## Table of effective electron mass, effective hole mass and minimum direct gap for sheets that contain selenium

This table lists effective electron mass, effective hole mass and minimum direct gap for 7 sheets that contain selenium. All values were calculated with GLLB-SC in GPAW. The input structures had been relaxed with rev-vdW-DF2.

| crystal | form | electron mass (mₑ) | hole mass (mₑ) | minimum direct gap (eV) |
|---|---|---|---|---|
| Ge4TeSeS2 | 2 layers | 0.2 | 0.53 | 1.577 |
| Mo2SeS3 | single layer | 0.5 | 0.58 | 2.287 |
| GeSnSeS | 3 layers | 0.5 | 0.33 | 1.532 |
| MoSe2 | single layer | 0.5 | 0.62 | 2.078 |
| W2Te3Se | 2 layers | 0.5 | 0.42 | 1.513 |
| MoTeSe | 3 layers | 0.6 | 0.89 | 1.500 |
| PdSeO3 | single layer | 3.1 | 2.20 | 2.392 |

Crystals with a larger effective electron mass mostly have a larger effective hole mass as well. GeSnSeS and Ge4TeSeS2 run against this tendency. The effective electron mass of GeSnSeS is larger, at 0.5 mₑ against 0.2 mₑ. Yet its effective hole mass is smaller, at 0.33 mₑ against 0.53 mₑ. The effective hole mass ranges from 0.33 mₑ for GeSnSeS to 2.20 mₑ for PdSeO3. For the 3 crystals that contain sulfur, the effective hole mass averages 0.48 mₑ. For all others it averages 1.03 mₑ.